# Transverse speed of sound, density and longitudinal speed of sound of crystals that contain tellurium

The table lists transverse speed of sound, density and longitudinal speed of sound for 12 crystals that contain tellurium, calculated with PBE in VASP.

| crystal | transverse speed of sound (km/s) | density (g/cm³) | longitudinal speed of sound (km/s) |
|---|---|---|---|
| ZnHgTeS (P-4m2) | 1.49 | 6.3 | 3.2 |
| Pb5Te4Se (C2/m) | 1.76 | 7.9 | 3.0 |
| BaTe (rock salt) | 1.83 | 5.0 | 3.2 |
| Zn3CdTe2Se2 (Cmm2) | 1.99 | 5.3 | 3.7 |
| Zr2TeSO2 (P2_1) | 2.60 | 6.0 | 5.3 |
| Be2Cd2TeSe3 (Pmm2) | 2.19 | 5.2 | 4.1 |
| Mg3Te2S (I-4m2) | 2.06 | 3.3 | 4.2 |
| CdHg3Te3S (Pmm2) | 1.38 | 6.9 | 2.8 |
| MgHg2Te2Se (P3m1) | 1.42 | 6.2 | 2.9 |
| Mg2TeSe (P4/mmm) | 2.80 | 4.4 | 4.7 |
| Sn2TeSe (R-3m) | 2.15 | 6.1 | 3.7 |
| Zn3Te2Se (Imm2) | 2.10 | 5.3 | 3.8 |

In most pairs, the crystal with the higher longitudinal speed of sound has the lower density. Compare Zr2TeSO2 with BaTe. With 5.3 km/s, Zr2TeSO2 has a higher longitudinal speed of sound than BaTe (3.2 km/s), and still its density of 6.0 g/cm³ is higher than that of BaTe, which is 5.0 g/cm³.

With PBE, volumes tend to come out slightly too large, which makes the densities slightly too low. Calculations of this kind do not show whether all of these crystals can be made, and some of them exist only on paper.